**Calculated density and mean nearest-neighbour distance of crystals of space group I4/mcm**

Using the unnamed code and r2SCAN, we calculated the density and mean nearest-neighbour distance of 8 crystals of space group I4/mcm, and the table that follows lists them for each crystal.

| crystal | density (g/cm³) | mean nearest-neighbour distance (Å) |
|---|---|---|
| KN3 | 1.17 | 1.72 |
| Th2Al | 9.63 | 3.11 |
| ZnPbS2 | 6.64 | 2.57 |
| Al2Cu | 4.52 | 2.50 |
| AlGaO3 | 5.13 | 1.88 |
| InTlSe2 | 6.87 | 2.83 |
| Hf2Ni | 12.98 | 2.68 |
| CuSi2 | 4.86 | 2.43 |

The mean nearest-neighbour distance is largest for Th2Al, at 3.11 Å, and smallest for KN3, at 1.72 Å. Crystals with a larger mean nearest-neighbour distance tend to have a higher density as well. You can see an exception in Al2Cu and AlGaO3: Al2Cu has the larger mean nearest-neighbour distance of the two, 2.50 Å compared with 1.88 Å, and still its density (4.52 g/cm³) is lower than that of AlGaO3 (5.13 g/cm³).